Each row is one of 11 crystals of space group P3m1. The columns give elastic constant C11 and mean nearest-neighbour distance. Every value was calculated with PET-OMAD-S, using UPET 0.3.1.

```json
[
  {"crystal": "Si4Ge7Sn5", "C11 (GPa)": 93, "mean nearest-neighbour distance (Å)": 2.50},
  {"crystal": "ScInAsN", "C11 (GPa)": 121, "mean nearest-neighbour distance (Å)": 2.27},
  {"crystal": "Mg3ZnHg2Se6", "C11 (GPa)": 67, "mean nearest-neighbour distance (Å)": 2.56},
  {"crystal": "SiSn2Pb", "C11 (GPa)": 64, "mean nearest-neighbour distance (Å)": 2.67},
  {"crystal": "Al2InB3N6", "C11 (GPa)": 331, "mean nearest-neighbour distance (Å)": 1.67},
  {"crystal": "Ga3As2N", "C11 (GPa)": 126, "mean nearest-neighbour distance (Å)": 2.20},
  {"crystal": "Ga2InBiAs2", "C11 (GPa)": 85, "mean nearest-neighbour distance (Å)": 2.52},
  {"crystal": "Ga2InBiN2", "C11 (GPa)": 150, "mean nearest-neighbour distance (Å)": 2.15},
  {"crystal": "Al6PN5", "C11 (GPa)": 269, "mean nearest-neighbour distance (Å)": 1.93},
  {"crystal": "Ta2Nb2CN", "C11 (GPa)": 385, "mean nearest-neighbour distance (Å)": 2.17},
  {"crystal": "ScIn2N3", "C11 (GPa)": 216, "mean nearest-neighbour distance (Å)": 2.12}
]
```

The trend is negative. A larger mean nearest-neighbour distance usually comes with a lower elastic constant C11. Ta2Nb2CN goes against this trend. Its mean nearest-neighbour distance is larger than that of Al6PN5, 2.17 Å against 1.93 Å. Yet its elastic constant C11 is higher, 385 GPa against 269 GPa. Compare Ga3As2N and Ta2Nb2CN. Their mean nearest-neighbour distances are 2.20 Å and 2.17 Å, nearly equal. Their elastic constants C11 are 126 GPa and 385 GPa, clearly apart. For mean nearest-neighbour distance, SiSn2Pb leads with 2.67 Å. Al2InB3N6 comes last with 1.67 Å.

Not all of these crystals are known to be makeable. The calculations do not settle this. Some exist only on paper.